We compute the substitution energy and change in volume per atom of 10 hafnium-doped crystals with PBE, using VASP, and collect the results in the table below.

\begin{tabular}{lrrrr}
\hline
crystal & crystal structure & defect & substitution energy (eV) & change in volume (\%) \\
\hline
Ti3TaSi8 & C222 & Hf-doped, cell of 24 atoms & 0.3 & 1.9 \\
Nb & bcc & Hf-doped, cell of 32 atoms & 0.2 & 0.6 \\
ScN & rock salt & Hf-doped, cell of 32 atoms & -0.7 & 0.0 \\
YC2 & Immm & Hf-doped, +1\% biaxial strain in the (100) plane, cell of 24 atoms & 1.1 & -1.8 \\
TiAl6W & P4/mmm & Hf-doped, cell of 32 atoms & 0.2 & 1.2 \\
Sc2Si2O7 & C2/m & Hf-doped, cell of 33 atoms & 1.9 & 1.2 \\
CaB6 & Pm-3m & Hf-doped, cell of 56 atoms & 2.8 & -0.7 \\
Nb3B2 & P4/mbm & Hf-doped, cell of 30 atoms & 0.3 & 0.7 \\
Ta5NbC6 & P2/m & Hf-doped, cell of 24 atoms & -0.9 & 0.8 \\
TaNbN2 & P-6 & Hf-doped, cell of 36 atoms & -0.8 & 0.4 \\
\hline
\end{tabular}

The entries do not reveal a consistent dependence of the substitution energy on the change in volume per atom. The defects here are neutral. Their energies assume that atoms are exchanged with the pure elements.